The table lists the electron affinity and surface energy of 9 films with (100) faces, calculated with PBE in VASP.

| crystal | crystal structure | film | electron affinity (eV) | surface energy (J/m²) |
|---|---|---|---|---|
| LiC(100) | Immm | 7.3 Å | 2.594 | 0.47 |
| HfO2(100) | I4_1/amd | 4.0 Å | 2.892 | 0.88 |
| NaBiSeS(100) | Pmn2_1 | 4.2 Å | 3.022 | 0.20 |
| SrSnO3(100) | Pnma | 5.8 Å | 3.385 | 0.90 |
| LaAl2BiO6(100) | I-42m | 10.7 Å | 3.482 | 1.10 |
| GeTe(100) | Pnma | 12.0 Å | 3.568 | 0.09 |
| AlGa2P3(100) | Cmc2_1 | 11.6 Å | 3.844 | 0.63 |
| Al4GaP5(100) | I-4 | 13.1 Å | 4.670 | 1.47 |
| AlGaS3(100) | C2/m | 7.6 Å | 4.700 | 0.14 |

No clear relation between surface energy and electron affinity showed up in this table. Of all entries, the surface energy was highest for Al4GaP5(100) (1.47 J/m²) and lowest for GeTe(100) (0.09 J/m²). For the crystals that contain oxygen, 3 in all, the mean surface energy came to 0.96 J/m². The others averaged 0.50 J/m².